This table holds calculated net spin moment per atom and density of states near the Fermi level for 10 crystals of two elements. The method was PBE, and the program was CP2K. Relaxation of the structures was done earlier, with PBEsol.

| crystal | structure | net moment per atom (μB) | DOS within 0.2 eV of the Fermi level (states/eV per atom) |
|---|---|---|---|
| Fe2P | P-62m | 0.991 | 0.79 |
| Fe3Cu5 | P4mm | 0.987 | 0.60 |
| AlNi3 | Cu3Au type | 0.186 | 0.79 |
| LaNi5 | P6/mmm | 0.241 | 0.90 |
| MnFe3 | Cmmm | 1.839 | 0.94 |
| FeCo | Imma | 2.204 | 0.62 |
| Cr3S4 | C2/m | 1.115 | 0.50 |
| NiAg | I4_1/amd | 0.164 | 1.20 |
| CrNi3 | Fm-3m | 0.000 | 1.55 |
| CoIr | P3m1 | 0.000 | 2.05 |

The highest density of states near the Fermi level is that of CoIr, at 2.05 states/eV per atom, and the lowest is that of Cr3S4, at 0.50 states/eV per atom. Where the density of states near the Fermi level is higher, the net spin moment per atom is mostly smaller. An exception is MnFe3. Its density of states near the Fermi level, 0.94 states/eV per atom, is higher than that of Fe3Cu5, 0.60 states/eV per atom, but its net spin moment per atom, 1.839 μB, is larger than the 0.987 μB of Fe3Cu5.